### Point defects in crystals that contain sulfur: calculated distance to the site's neighbours and maximum gap near the Fermi level

The table that follows reports the distance to the site's neighbours and maximum gap near the Fermi level of 14 point defects in crystals that contain sulfur, each calculated with rVV10 in the unnamed code.

| crystal | crystal structure | defect | mean distance to neighbours (Å) | max. gap near the Fermi level (eV) |
|---|---|---|---|---|
| SiS2 | P2_1/c | Ge-doped, cell of 36 atoms | 2.26 | 2.560 |
| Hg3Bi2S2Cl8 | C2/m | 25% Pb | 2.89 | 2.540 |
| SnS2 | P6_3mc | 5.56% Se | 2.60 | 0.954 |
| HfS2 | CdI2 type | Ru-doped, cell of 27 atoms | 2.48 | 0.892 |
| GaS | R-3m | Bi-doped, cell of 52 atoms | 2.68 | 0.712 |
| As2S3 | C2/m | 12.5% Sn | 2.68 | 0.710 |
| Ge4TeSeS2 | Pm | I-doped, cell of 32 atoms | 3.06 | 0.594 |
| Ga3Se2S | P3m1 | P-doped, cell of 36 atoms | 2.37 | 0.449 |
| Sb2S3 | Pnma | Ni-doped, cell of 40 atoms | 2.34 | 0.403 |
| MoTeS | R3m | 8.33% As | 2.58 | 0.336 |
| WMoS4 | P-3m1 | Nb-doped, cell of 36 atoms | 2.48 | 0.328 |
| Zr2Hf3SeS9 | Cm | As-doped, cell of 30 atoms | 2.70 | 0.312 |
| GeSb4Te6S | P-3m1 | Ti-doped, cell of 48 atoms | 2.90 | 0.281 |
| Mo4Te5S3 | Cm | 16.7% As | 2.58 | 0.261 |

The data give no clear sign that the distance to the site's neighbours depends on the maximum gap near the Fermi level in this set. Averaged over the 4 crystals that contain tellurium, the distance to the site's neighbours is 2.78 Å, compared with 2.55 Å for the remaining ones. With an almost equal maximum gap near the Fermi level, 2.560 eV for Ge-doped SiS2 and 2.540 eV for Hg3Bi2S2Cl8 with 25% Pb, the two crystals still differ clearly in their distance to the site's neighbours: 2.26 Å against 2.89 Å. The values of the distance to the site's neighbours span from 2.26 Å, found for Ge-doped SiS2, to 3.06 Å, found for I-doped Ge4TeSeS2.